Calculated density of states near the Fermi level and work function of films with (10-10) faces

For 10 films with (10-10) faces I calculated the density of states near the Fermi level and work function with r2SCAN, using VASP, and the following table sets out the results. For the structures I relied on a prior relaxation with PBE, a separate method from the one behind these numbers.

| crystal | crystal structure | film | DOS within 0.2 eV of the Fermi level (states/eV per atom) | work function (eV) |
|---|---|---|---|---|
| YAlNi(10-10) | P-62m | 6.0 Å | 0.789 | 2.866 |
| Hf(10-10) | hcp | 8.3 Å | 1.337 | 3.848 |
| ZrHf2CN2(10-10) | P-3m1 | 8.4 Å | 0.315 | 3.876 |
| CoAg(10-10) | R-3m | 3.9 Å | 0.749 | 4.495 |
| Mg5Au(10-10) | R32 | 7.7 Å | 0.442 | 3.667 |
| NaHg2(10-10) | P6/mmm | 9.0 Å | 0.350 | 3.713 |
| Zr2AlN(10-10) | P6_3/mmc | 5.6 Å | 0.678 | 4.135 |
| HfN(10-10) | NiAs type | 13.6 Å | 0.312 | 3.954 |
| VN(10-10) | NiAs type | 9.5 Å | 0.609 | 4.227 |
| InCd3(10-10) | R-3m | 5.8 Å | 0.371 | 4.012 |

The work function ranges from 2.866 eV for YAlNi(10-10) up to 4.495 eV for CoAg(10-10). If there is a connection between density of states near the Fermi level and work function in these crystals, the table does not show it clearly.